### Density, Fermi velocity, formation energy and mean nearest-neighbour distance of crystals that contain tantalum

For each of 16 crystals that contain tantalum, the table gives density, Fermi velocity, formation energy and mean nearest-neighbour distance. These are PBE results obtained with VASP. Volumes from PBE are usually slightly above measured values, which makes densities slightly too low. Not all of these crystals are known to be makeable. Calculations of this kind cannot show this, and some exist only on paper.

| crystal | structure | density (g/cm³) | mean Fermi velocity (×10⁵ m/s) | formation energy (eV/atom) | mean nearest-neighbour distance (Å) |
|---|---|---|---|---|---|
| TaWGe2 | R-3m | 12.0 | 3.8 | 0.50 | 2.5920 |
| TaWCO | P3m1 | 12.7 | 2.0 | −0.50 | 2.0490 |
| TiTaW | P3m1 | 13.0 | 3.0 | 0.30 | 2.7062 |
| TaNbCN | Cm | 11.1 | 3.3 | −0.72 | 2.2427 |
| HfTaN2 | Imm2 | 14.1 | 3.0 | −1.23 | 2.2462 |
| Ta2AuPd | Pmmm | 16.3 | 5.5 | −0.17 | 2.8157 |
| TaPtRu2 | Heusler | 15.6 | 2.9 | −0.06 | 2.7161 |
| TaAl2Ag | I4/mmm | 8.5 | 3.1 | 0.13 | 2.8344 |
| TaAgRu2 | Heusler | 13.0 | 2.8 | 0.13 | 2.7302 |
| HfTa | P4/mmm | 14.7 | 4.3 | 0.20 | 2.9571 |
| TaWN2 | Imm2 | 15.3 | 5.4 | −0.64 | 2.2065 |
| TaZnN2 | P-6m2 | 10.5 | 3.4 | −0.40 | 2.1961 |
| TaNbSiGe | Pmmm | 9.5 | 7.1 | −0.20 | 2.6290 |
| TiTaAlCo | Pmmm | 8.8 | 3.4 | −0.23 | 2.6892 |
| TiTaCu2 | Pmmm | 10.0 | 3.8 | 0.05 | 2.7183 |
| Ta2CuAu | Pmmm | 15.7 | 4.6 | 0.05 | 2.7888 |

Fermi velocity and mean nearest-neighbour distance show no clear relation in this table. Similar Fermi velocity, different mean nearest-neighbour distance: Ta2AuPd (5.5 ×10⁵ m/s, 2.8157 Å) and TaWN2 (5.4 ×10⁵ m/s, 2.2065 Å). Fermi velocity: maximum 7.1 ×10⁵ m/s (TaNbSiGe), minimum 2.0 ×10⁵ m/s (TaWCO).